Here are 9 point defects in crystals that contain arsenic, each with its distance to the site's neighbours, change in volume per atom and substitution energy. None of these numbers is measured. They come from r2SCAN calculations that I ran in the unnamed code.

```
crystal     crystal structure                      defect  mean distance to neighbours (Å)  change in volume (%)  substitution energy (eV)
Ga2InAs2P                P3m1  Pb-doped, cell of 24 atoms                             2.69                   2.1                       1.6
In7As6P                    R3  Pb-doped, cell of 28 atoms                             2.78                   1.8                       1.4
OsAs2                    Pnnm  Sb-doped, cell of 24 atoms                             2.59                   1.7                       0.7
SrPd2As2               P4/mmm  Zn-doped, cell of 30 atoms                             2.59                   1.1                       0.4
GaAs              zinc blende  In-doped, cell of 54 atoms                             2.59                   0.9                       0.3
Mg2Si2AsP3                 C2  Sb-doped, cell of 64 atoms                             2.64                   0.8                       0.9
AlGaBAs3                 P3m1  Zn-doped, cell of 54 atoms                             2.38                  −0.3                       0.7
ZnGeAs2                 I-42d  Si-doped, cell of 40 atoms                             2.37                  −0.5                      −0.2
ZrPd7As2               I4/mmm   W-doped, cell of 50 atoms                             2.78                  −0.5                       4.2
```

The distance to the site's neighbours and the substitution energy largely move in step: the larger the one, the higher the other, as a rule. In-doped GaAs and Zn-doped AlGaBAs3 break the pattern. With 2.59 Å, In-doped GaAs has the larger distance to the site's neighbours (against 2.38 Å for Zn-doped AlGaBAs3), while its substitution energy of 0.3 eV is lower than the 0.7 eV of Zn-doped AlGaBAs3. Each defect is neutral, and its energy is given for atoms exchanged with the pure elements.